All of the numbers in the following table come from calculations with r2SCAN, run in VASP. They give the outward shift of the neighbours, maximum shift of a host atom, maximum gap near the Fermi level and defect formation energy of 6 point defects in crystals that contain silicon.

| crystal | crystal structure | defect | mean outward shift of neighbours (Å) | max. shift of a host atom (Å) | max. gap near the Fermi level (eV) | defect formation energy (eV) |
|---|---|---|---|---|---|---|
| SiGe | wurtzite | Si-on-Ge antisite, cell of 36 atoms | -0.034 | 0.04 | 0.66 | 0.03 |
| GeSiC2 | P-4m2 | Ge-on-C antisite (next to 2 Ge and 2 Si), cell of 32 atoms | 0.240 | 0.25 | 0.36 | 4.14 |
| Zr3SiO8 | Cmmm | O vacancy (next to 3 Zr), cell of 23 atoms | -0.064 | 0.28 | 1.41 | 6.73 |
| HfSiC2 | R3m | Si-on-Hf antisite, cell of 28 atoms | -0.181 | 0.22 | 1.62 | 0.35 |
| SiGe2C3 | Cm | Si-on-C antisite (site 3 of 3), cell of 36 atoms | 0.278 | 0.28 | 0.34 | 0.84 |
| Si7Ge | Cm | Ge vacancy, cell of 31 atoms | 0.393 | 0.66 | 0.82 | 3.34 |

If we sort the table by outward shift of the neighbours, the Ge vacancy in Si7Ge comes out on top with 0.393 Å, and the Si-on-Hf antisite in HfSiC2 sits at the bottom with -0.181 Å. As a rule of thumb for this table, a larger maximum gap near the Fermi level mostly comes with a smaller outward shift of the neighbours, even if not every pair of crystals follows it. Not every pair follows the trend, however. The Ge vacancy in Si7Ge has a larger maximum gap near the Fermi level than the Ge-on-C antisite in GeSiC2, with 0.82 eV compared with 0.36 eV, but its outward shift of the neighbours of 0.393 Å is larger than the 0.240 Å of the Ge-on-C antisite in GeSiC2.

All defects here are neutral, and their energies refer to atoms exchanged with the pure elements.